### Calculated values of defect formation energy and maximum gap near the Fermi level for point defects in crystals that contain indium

Calculations with PBE in VASP were carried out for 14 point defects in crystals that contain indium. The resulting defect formation energy and maximum gap near the Fermi level are summarized in the table.

| crystal | crystal structure | defect | defect formation energy (eV) | max. gap near the Fermi level (eV) |
|---|---|---|---|---|
| GaInP2 | Pmn2_1 | P-on-In antisite, −2.25% biaxial strain in the (001) plane, cell of 32 atoms | 2.0 | 0.27 |
| AlGaIn2N4 | Cm | In-on-Ga antisite (site 1 of 2), cell of 32 atoms | 0.9 | 0.53 |
| Ga3InCd2O8 | R-3m | Cd-on-Ga antisite, cell of 28 atoms | 3.8 | 0.92 |
| InPS4 | I-4 | In vacancy, cell of 29 atoms | 3.9 | 0.97 |
| ScInN2 | Pmmn | N vacancy (next to 4 In and 2 Sc), cell of 31 atoms | 2.0 | 1.06 |
| Al2GaIn3P6 | P-4m2 | In-on-Al antisite, cell of 24 atoms | 0.8 | 1.20 |
| Zn2Al3InO8 | Cm | Zn interstitial, cell of 29 atoms | 4.6 | 1.23 |
| AlInCdTe4 | I-4 | Al-on-In antisite, cell of 35 atoms | -0.3 | 1.32 |
| ScZnInO4 | R3m | O interstitial, cell of 29 atoms | 1.1 | 1.43 |
| Ga3InO6 | Cm | O vacancy (site 5 of 6), cell of 29 atoms | 4.2 | 1.45 |
| ScInO3 | P6_3/mmc | In-on-Sc antisite, cell of 30 atoms | 5.0 | 2.11 |
| YSc2Al2InN6 | P1 | In-on-Sc antisite (site 1 of 2), cell of 36 atoms | 3.6 | 2.35 |
| ScInSiGeO7 | P1 | O interstitial, cell of 34 atoms | 1.5 | 2.64 |
| Al3InO6 | R3 | Al-on-In antisite, cell of 40 atoms | -3.5 | 3.71 |

The largest maximum gap near the Fermi level in the table is found for the Al-on-In antisite in Al3InO6 (3.71 eV), and the smallest maximum gap near the Fermi level for the P-on-In antisite in GaInP2 (0.27 eV). No clear relation between maximum gap near the Fermi level and defect formation energy is apparent in this table. When the table is divided into the 5 crystals that contain gallium and the others, mean maximum gaps near the Fermi level of 0.87 eV and 1.87 eV are found, respectively. The energies reported are those of neutral defects, for which atoms are exchanged with the pure elements.